For 15 point defects in crystals that contain nitrogen, the change in volume per atom, density of states near the Fermi level and distance to the site's neighbours were computed with r2SCAN using VASP, and the results are collected in the following table.

| crystal | crystal structure | defect | change in volume (%) | DOS within 0.4 eV of the Fermi level (states/eV per atom) | mean distance to neighbours (Å) |
|---|---|---|---|---|---|
| TaNb3N4 | Pmm2 | 8.33% V | -1.109 | 0.2 | 2.1798 |
| Ti5C2N3 | C2/m | V-doped, cell of 30 atoms | -0.771 | 0.3 | 2.1287 |
| Zr5TiN6 | Pmmm | Hf-doped, cell of 24 atoms | -0.420 | 0.3 | 2.2250 |
| HfN | rock salt | Ni-doped, cell of 32 atoms | 0.044 | 0.3 | 2.2831 |
| Zr3HfCN3 | I4mm | 8.33% O | 0.107 | 0.3 | 2.3743 |
| Hf5CN4 | R-3m | 8.33% O | 0.135 | 0.3 | 2.3633 |
| Ta2CN | Pmma | H-doped, cell of 32 atoms | 0.198 | 0.4 | 2.3229 |
| HfTiVN3 | P3m1 | 8.33% O | 0.516 | 0.5 | 2.2811 |
| Ti3N2 | R-3c | 12.5% C | 0.862 | 0.5 | 2.1179 |
| Zr4HfN5 | R-3m | 8.33% Sn | 0.867 | 0.3 | 2.2678 |
| TaNb4N5 | Amm2 | 20% C | 1.073 | 0.3 | 2.2371 |
| Ti2NbN3 | I4/mmm | Sn-doped, cell of 30 atoms | 1.437 | 0.4 | 2.1391 |
| Ti2CN | R-3m | 6.25% Pb | 3.269 | 0.3 | 2.3037 |
| W3Mo5N8 | P-6m2 | 12.5% S | 4.914 | 0.5 | 2.4747 |
| Al5GaAs3N3 | P3m1 | 20% Hg | 6.604 | 0.2 | 2.2456 |

Of the crystals listed, W3Mo5N8 with 12.5% S has the largest distance to the site's neighbours, 2.4747 Å, and Ti3N2 with 12.5% C has the smallest distance to the site's neighbours, 2.1179 Å. The distances to the site's neighbours and changes in volume per atom in the table show no consistent connection. Separating the 6 crystals that contain titanium from the others gives mean distances to the site's neighbours of 2.1993 Å and 2.3054 Å, respectively. TaNb4N5 with 20% C and Al5GaAs3N3 with 20% Hg have nearly the same distance to the site's neighbours (2.2371 Å and 2.2456 Å) but clearly different changes in volume per atom (1.073 % and 6.604 %).